## Calculated formation energy and mean nearest-neighbour distance of crystals that contain silver

The following table gathers 9 crystals that contain silver. For each of them, the formation energy and mean nearest-neighbour distance were obtained by calculation with PBEsol in Quantum ESPRESSO.

| crystal | structure | formation energy (eV/atom) | mean nearest-neighbour distance (Å) |
|---|---|---|---|
| Ba2CuAg3O4 | C2/m | -1.210 | 2.08 |
| AgHg2N | P4/mmm | 0.838 | 2.25 |
| CuAgS | Cmcm | -0.102 | 2.30 |
| LaAgF4 | P-6m2 | -2.932 | 2.38 |
| Na3AgF4 | Pm-3m | -2.219 | 2.38 |
| In2CuAgS4 | P-4m2 | -0.473 | 2.41 |
| InAgS2 | P-4m2 | -0.431 | 2.49 |
| MgAg2SnTe3S | Cc | -0.309 | 2.58 |
| CsAgGe2Cl6 | P4/mmm | -0.889 | 2.74 |

The mean nearest-neighbour distance spans a range from 2.08 Å for Ba2CuAg3O4 up to 2.74 Å for CsAgGe2Cl6. For the crystals at hand, the mean nearest-neighbour distance does not follow the formation energy in any recognisable way.